**Crystals that contain hafnium, Debye temperature and shear modulus**

This entry collects Debye temperature and shear modulus of 10 crystals that contain hafnium. We calculated everything with SevenNet-l3i5, using SevenNet.

| crystal | structure | elastic Debye temperature (K) | shear modulus (GPa) |
|---|---|---|---|
| ZrHfAlN3 | P3m1 | 524.24 | 104.4 |
| HfGeSn2O8 | P2/m | 521.96 | 92.2 |
| HfNbN2 | P-6m2 | 510.15 | 130.7 |
| SrCaHf2O6 | Amm2 | 483.10 | 86.1 |
| MgHf2O5 | Cmcm | 418.44 | 63.5 |
| BaHfFe2O6 | R3 | 375.14 | 47.0 |
| Hf2TiNbO8 | Cm | 358.58 | 41.3 |
| Zr3Hf2S10 | C2/m | 329.49 | 37.9 |
| HfNiRuSi2 | Cccm | 305.30 | 44.0 |
| Hf2NiPtSi4 | Pm | 257.79 | 35.2 |

Roughly speaking, Debye temperature follows shear modulus: a higher shear modulus mostly goes with a higher Debye temperature. HfNbN2 and ZrHfAlN3 don't fit this. The shear modulus of HfNbN2 is higher (130.7 GPa vs. 104.4 GPa), but its Debye temperature of 510.15 K is lower than the 524.24 K of ZrHfAlN3. The Debye temperature runs from 257.79 K for Hf2NiPtSi4 up to 524.24 K for ZrHfAlN3.